Below are 14 films with (100) faces. For each one the table gives the work function, surface energy, mean nearest-neighbour distance and density of states near the Fermi level, as calculated with PBE in VASP 6.6.1.

| crystal | crystal structure | film | work function (eV) | surface energy (J/m²) | mean nearest-neighbour distance (Å) | DOS within 0.2 eV of the Fermi level (states/eV per atom) |
|---|---|---|---|---|---|---|
| AlCo2Ni(100) | I4/mmm | 5.3 Å | 4.5 | 2.2 | 2.470 | 1.355 |
| Ti2N(100) | rutile | 9.9 Å | 3.3 | 2.8 | 2.055 | 1.070 |
| TaNbTeC(100) | Imm2 | 4.8 Å | 4.1 | 1.1 | 2.260 | 0.848 |
| ZrGa3(100) | I4/mmm | 7.8 Å | 4.2 | 1.4 | 2.771 | 0.682 |
| IrSi(100) | Pnma | 11.1 Å | 4.9 | 2.5 | 2.397 | 0.637 |
| CoNiSiGe(100) | P2_1 | 9.2 Å | 4.7 | 1.1 | 2.303 | 0.626 |
| HfTiSi2(100) | Pmn2_1 | 7.4 Å | 3.8 | 1.9 | 2.498 | 0.609 |
| NaMnP(100) | P4/nmm | 5.6 Å | 3.1 | 0.9 | 2.512 | 0.545 |
| GaNi2As(100) | Pmn2_1 | 6.9 Å | 4.6 | 1.2 | 2.341 | 0.543 |
| BaCuSbF(100) | P4/nmm | 9.0 Å | 3.8 | 0.5 | 2.601 | 0.527 |
| TiPtSi2(100) | Pmn2_1 | 8.1 Å | 4.4 | 1.0 | 2.515 | 0.499 |
| Al5Ni(100) | C2/m | 6.7 Å | 4.1 | 0.8 | 2.674 | 0.490 |
| NbWO4(100) | I-4m2 | 4.0 Å | 4.0 | 1.0 | 1.907 | 0.453 |
| NbVO4(100) | P-42_1m | 7.1 Å | 5.4 | 0.9 | 1.903 | 0.425 |

The highest density of states near the Fermi level in the table belongs to AlCo2Ni(100) (1.355 states/eV per atom). The lowest density of states near the Fermi level belongs to NbVO4(100) (0.425 states/eV per atom). On the whole, surface energy and density of states near the Fermi level go together here: where the surface energy is higher, the density of states near the Fermi level is usually higher too.

Counterexample: HfTiSi2(100), surface energy 1.9 J/m², density of states near the Fermi level 0.609 states/eV per atom, against TaNbTeC(100), surface energy 1.1 J/m², density of states near the Fermi level 0.848 states/eV per atom. The surface energy is higher for HfTiSi2(100), the density of states near the Fermi level lower. The same happens with NbWO4(100) and BaCuSbF(100): NbWO4(100) has a higher surface energy than BaCuSbF(100) (1.0 J/m² vs. 0.5 J/m²) but a lower density of states near the Fermi level (0.453 states/eV per atom vs. 0.527 states/eV per atom).